**Point defects in crystals that contain selenium: calculated gap between filled and empty levels and outward shift of the neighbours**

Using r2SCAN in VASP, we computed the gap between filled and empty levels and outward shift of the neighbours of 11 point defects in crystals that contain selenium. The table summarizes what came out.

| crystal | crystal structure | defect | gap between filled and empty levels (eV) | mean outward shift of neighbours (Å) |
|---|---|---|---|---|
| Zn4TeSe3 | P-43m | Te-on-Se antisite, cell of 32 atoms | 1.59 | 0.136 |
| Ga4TeSeS2 | – | S vacancy (site 1 of 2), sheet, cell of 31 atoms | 1.12 | -0.157 |
| Cd2TeSe | P-4m2 | Se-on-Te antisite, cell of 32 atoms | 0.89 | -0.134 |
| Hf2Sn2SeS7 | Cm | Se-on-S antisite (site 1 of 5), cell of 24 atoms | 0.48 | 0.008 |
| Pb3TeSe2 | Immm | Se-on-Pb antisite (site 1 of 2), cell of 30 atoms | 0.47 | 0.053 |
| Cd4HgTe3Se2 | Imm2 | Hg-on-Cd antisite (site 2 of 4), cell of 30 atoms | 0.47 | 0.018 |
| CdPbTeSe | R3m | Te-on-Se antisite, cell of 28 atoms | 0.28 | 0.102 |
| Ge2SnTe2Se | P3m1 | Ge-on-Se antisite, cell of 24 atoms | 0.00 | -0.117 |
| AlGaAg2Se4 | I-4 | Ag-on-Al antisite, cell of 32 atoms | 0.00 | 0.163 |
| Pb2SeS | P4/mmm | Se vacancy, cell of 31 atoms | 0.00 | -0.098 |
| Cd3TeSeS | P3m1 | Cd vacancy (next to 3 S and 1 Se), cell of 23 atoms | 0.00 | -0.034 |

Comparing the gap between filled and empty levels column with the outward shift of the neighbours column, we find no clear pattern between the two. The mean outward shift of the neighbours is -0.070 Å among the 4 crystals that contain sulfur and 0.032 Å among those that do not. The outward shift of the neighbours spans a range from -0.157 Å for the S vacancy in Ga4TeSeS2 up to 0.163 Å for the Ag-on-Al antisite in AlGaAg2Se4.